Results for films with (10-10) faces: maximum atomic spin moment, density of states near the Fermi level and work function

In this experiment the maximum atomic spin moment, density of states near the Fermi level and work function of 9 films with (10-10) faces were computed with LDA, and SIESTA was used for all runs. The table collects the results. Structural relaxation was not part of these runs. It had been done before, with PBE.

| crystal | crystal structure | film | max. spin moment of an atom (μB) | DOS within 0.2 eV of the Fermi level (states/eV per atom) | work function (eV) |
|---|---|---|---|---|---|
| MnZnTe2(10-10) | P-3m1 | 3.6 Å | 4.289 | 0.50 | 4.83 |
| MnTe(10-10) | NiAs type | 7.3 Å | 4.022 | 0.71 | 4.82 |
| MnFeTe2(10-10) | P-3m1 | 14.4 Å | 3.865 | 0.94 | 4.79 |
| CrSb(10-10) | NiAs type | 7.0 Å | 3.280 | 0.51 | 4.96 |
| FeNi(10-10) | R-3m | 4.4 Å | 2.942 | 1.21 | 4.67 |
| Fe2Si(10-10) | P-3m1 | 13.6 Å | 2.545 | 0.77 | 4.72 |
| FeTe(10-10) | NiAs type | 3.6 Å | 2.449 | 1.83 | 4.69 |
| FeGe(10-10) | P6/mmm | 14.3 Å | 2.189 | 0.77 | 4.48 |
| CoAg(10-10) | R-3m | 5.5 Å | 1.831 | 1.34 | 4.68 |

No crystal here exceeds CrSb(10-10) in work function, which reaches 4.96 eV, and none falls below FeGe(10-10), which comes to 4.48 eV. In most pairs of crystals, the one with the larger work function also has the larger maximum atomic spin moment. CrSb(10-10) and MnTe(10-10) go against this tendency: CrSb(10-10) has the larger work function (4.96 eV against 4.82 eV), yet its maximum atomic spin moment is smaller, 3.280 μB against 4.022 μB. Although FeNi(10-10) (4.67 eV) and CoAg(10-10) (4.68 eV) hardly differ in work function, the maximum atomic spin moment is 2.942 μB for the first and 1.831 μB for the second.